Calculations with PBEsol in VASP gave the longitudinal speed of sound, elastic constant C33, elastic constant C12 and elastic constant C44 listed here for 9 crystals of three elements.

| crystal | longitudinal speed of sound (km/s) | C33 (GPa) | C12 (GPa) | C44 (GPa) |
|---|---|---|---|---|
| TiRuO4 (I4_1md) | 8.22 | 326 | 51.74 | 114 |
| GeSn3O8 (R-3) | 7.10 | 412 | 160.99 | 96 |
| LaY2N3 (P-3m1) | 6.76 | 306 | 83.88 | 107 |
| Ti2PtW (P4/mmm) | 5.07 | 313 | 157.59 | 85 |
| Al2CuPt (P-6m2) | 4.87 | 281 | 113.64 | 62 |
| CuSbS2 (P3m1) | 4.87 | 132 | 54.17 | 26 |
| CaMoS4 (I4_1/a) | 4.33 | 51 | 34.77 | 12 |
| Y4P2Se3 (P-6m2) | 4.31 | 122 | 66.41 | 10 |
| Hg2SeS (P-4m2) | 3.09 | 66 | 34.66 | 21 |

GeSn3O8 has the highest elastic constant C12, 160.99 GPa, while Hg2SeS has the lowest, 34.66 GPa. Where the elastic constant C33 is higher, the elastic constant C12 is mostly higher too. TiRuO4 and Al2CuPt go against this tendency. The elastic constant C33 of TiRuO4 is higher (326 GPa against 281 GPa), yet its elastic constant C12 is lower: 51.74 GPa against 113.64 GPa. Of the crystals, 3 contain sulfur. Their mean elastic constant C12 is 41.20 GPa, compared with 105.71 GPa for the remainder.